Below are the calculated density of states near the Fermi level and work function of 7 films that contain calcium. All values were obtained with PBEsol in SIESTA 5.4.2. Structural relaxation preceded these calculations and was carried out with PBE.

| crystal | crystal structure | film | DOS within 0.2 eV of the Fermi level (states/eV per atom) | work function (eV) |
|---|---|---|---|---|
| BaCaSi2(001) | – | 8 Å, Ba at the surface | 0.502 | 1.4 |
| SrCa5(100) | C2/m | 9.7 Å | 0.929 | 1.6 |
| SrCaSi2(001) | – | 8 Å, Sr at the surface | 0.470 | 2.3 |
| CaLaSi2(001) | – | 8 Å, La at the surface | 0.464 | 2.3 |
| CaSi(001) | – | 8 Å, Ca at the surface | 0.486 | 3.1 |
| CaGa2C2(110) | P2/m | 10.2 Å | 0.236 | 3.2 |
| Ca3Cu2Cl2O4(101) | I4/mmm | 7.6 Å | 0.436 | 5.3 |

Ca3Cu2Cl2O4(101) shows the largest work function, 5.3 eV, while BaCaSi2(001) shows the smallest work function, 1.4 eV. Where the density of states near the Fermi level is higher, the work function is usually smaller. The tendency does not hold for CaSi(001) and CaLaSi2(001). Although CaSi(001) has the higher density of states near the Fermi level, 0.486 states/eV per atom compared with 0.464 states/eV per atom, its work function of 3.1 eV is larger than the 2.3 eV of CaLaSi2(001).